Elemental crystals: volume per atom and density

All values in the following table come from LDA calculations in GPAW and give the volume per atom and density of 13 elemental crystals.

```
crystal        volume per atom (Å³)  density (g/cm³)
Ca (bcc)                       37.8              1.8
I (Fmmm)                       35.8              5.9
Sn (diamond)                   33.8              5.8
Na (bcc)                       33.4              1.1
Sn (I4_1/amd)                  26.0              7.6
Mg (hcp)                       21.8              1.9
Se (Pm-3m)                     21.1              6.2
Hf (fcc)                       20.8             14.2
As (Pm-3m)                     19.1              6.5
Nb (Pm-3m)                     18.6              8.3
Au (hcp)                       16.9             19.3
Ag (fcc)                       16.0             11.2
Zn (hcp)                       13.3              8.2
```

The highest density in the table belongs to Au (19.3 g/cm³), and the lowest to Na (1.1 g/cm³). As a rule of thumb for this table, a higher density goes along with a smaller volume per atom, though not in every case. One exception to this is Hf, which has a higher density than Zn (14.2 g/cm³ against 8.2 g/cm³), yet its volume per atom of 20.8 Å³ is larger than the 13.3 Å³ of Zn. Because density is the mean atomic mass over the volume per atom, the heavier atoms of Hf (178 u on average, against 65 u for Zn) account for its higher density, even though each of its atoms has more room than in Zn.